Values of bulk modulus, shear modulus and effective electron mass for crystals of four elements

The following 11 crystals of four elements are shown with bulk modulus, shear modulus and effective electron mass. The calculations used r2SCAN+D3(BJ)-ATM and were run in the unnamed plane-wave code.

```json
[
  {"crystal": "Ga3InTe2Se2 (P3m1)", "bulk modulus (GPa)": 25.5, "shear modulus (GPa)": 15.83, "electron mass (mₑ)": 0.13},
  {"crystal": "Ga3InTeSe3 (P3m1)", "bulk modulus (GPa)": 26.8, "shear modulus (GPa)": 16.53, "electron mass (mₑ)": 0.14},
  {"crystal": "In4TeSeS2 (P3m1)", "bulk modulus (GPa)": 26.0, "shear modulus (GPa)": 14.90, "electron mass (mₑ)": 0.14},
  {"crystal": "MgZnSnO4 (Imma)", "bulk modulus (GPa)": 168.9, "shear modulus (GPa)": 62.57, "electron mass (mₑ)": 0.26},
  {"crystal": "SrHgPI (Pmm2)", "bulk modulus (GPa)": 26.0, "shear modulus (GPa)": 15.77, "electron mass (mₑ)": 0.30},
  {"crystal": "Ba2AlSbO6 (P4/mmm)", "bulk modulus (GPa)": 159.5, "shear modulus (GPa)": 113.21, "electron mass (mₑ)": 0.30},
  {"crystal": "MgZnAl4O8 (F-43m)", "bulk modulus (GPa)": 209.9, "shear modulus (GPa)": 109.07, "electron mass (mₑ)": 0.38},
  {"crystal": "WMoSe2S2 (P-6m2)", "bulk modulus (GPa)": 52.4, "shear modulus (GPa)": 37.05, "electron mass (mₑ)": 0.41},
  {"crystal": "Li3Al2GaO6 (C2/m)", "bulk modulus (GPa)": 154.9, "shear modulus (GPa)": 107.65, "electron mass (mₑ)": 0.54},
  {"crystal": "KLaHf2O6 (P4/mmm)", "bulk modulus (GPa)": 180.6, "shear modulus (GPa)": 99.50, "electron mass (mₑ)": 1.13},
  {"crystal": "LaTaGe2O8 (I-4m2)", "bulk modulus (GPa)": 189.3, "shear modulus (GPa)": 68.24, "electron mass (mₑ)": 2.19}
]
```

In general, the larger the effective electron mass, the higher the bulk modulus. An exception is WMoSe2S2. It has a larger effective electron mass than MgZnSnO4 (0.41 mₑ and 0.26 mₑ), yet a lower bulk modulus (52.4 GPa and 168.9 GPa). Li3Al2GaO6 and MgZnAl4O8 likewise do not follow the tendency. With 0.54 mₑ, the effective electron mass of Li3Al2GaO6 is larger than the 0.38 mₑ of MgZnAl4O8. Its bulk modulus of 154.9 GPa is nonetheless lower than 209.9 GPa.